Calculated density of states near the Fermi level and maximum atomic spin moment of point defects in crystals that contain chromium

Calculated values of density of states near the Fermi level and maximum atomic spin moment are given for 6 point defects in crystals that contain chromium. All calculations were carried out in SIESTA at the AM05 level. These calculations start from structures relaxed with a different method, PBEsol.

| crystal | crystal structure | defect | DOS within 0.4 eV of the Fermi level (states/eV per atom) | max. spin moment of an atom (μB) |
|---|---|---|---|---|
| Mg6ZnCrO8 | P4/mmm | Mg vacancy (site 2 of 3), cell of 31 atoms | 0.07 | 2.733 |
| TaCr3Ag2S8 | R-3m | Ag-on-S antisite (next to 1 Ag, 2 Cr and 1 Ta), cell of 28 atoms | 0.26 | 2.835 |
| Cr3Se4 | P-1 | Se vacancy (4-fold site), cell of 27 atoms | 0.46 | 3.417 |
| CrSb2 | I4/mcm | Li interstitial, cell of 25 atoms | 0.64 | 2.700 |
| CrAl2FeCo4 | R-3m | 25% Cd | 0.82 | 2.656 |
| Cr3Pt | Pm-3n | Cr-on-Pt antisite, cell of 32 atoms | 1.27 | 0.001 |

The maximum atomic spin moments range from 0.001 μB for the Cr-on-Pt antisite in Cr3Pt to 3.417 μB for the Se vacancy in Cr3Se4. In general, the maximum atomic spin moment is smaller where the density of states near the Fermi level is higher. Compare the Se vacancy in Cr3Se4 and the Mg vacancy in Mg6ZnCrO8: the density of states near the Fermi level is higher for the Se vacancy in Cr3Se4 (0.46 states/eV per atom against 0.07 states/eV per atom), whereas the maximum atomic spin moment of the Se vacancy in Cr3Se4 is larger (3.417 μB against 2.733 μB). This does not follow the tendency.